We calculated the formation energy and mean nearest-neighbour distance of 11 crystals of space group I4mm with PBE. The calculations used GPAW 26.7.0. The table gives the results.

```
crystal    formation energy (eV/atom)  mean nearest-neighbour distance (Å)
SrMgTi2O6                     −2.9225                                 1.94
SrCeCuO4                      −2.2759                                 2.08
VMoO5                         −1.9812                                 1.83
TaSbO5                        −1.8752                                 1.91
YScInN3                       −1.0470                                 2.27
LaGa3Rh                       −0.7111                                 2.63
VMoS5                         −0.2401                                 2.22
K2OsH5Br                      −0.2144                                 2.04
VMoSe5                        −0.0600                                 2.34
GeAs                           0.0442                                 2.53
CoNiRu                         0.1376                                 2.52
```

A trend links the two properties. When the mean nearest-neighbour distance is larger, the formation energy is usually higher as well. An exception is YScInN3. Its mean nearest-neighbour distance of 2.27 Å is larger than the 2.04 Å of K2OsH5Br. Its formation energy of −1.0470 eV/atom is lower than the −0.2144 eV/atom of K2OsH5Br.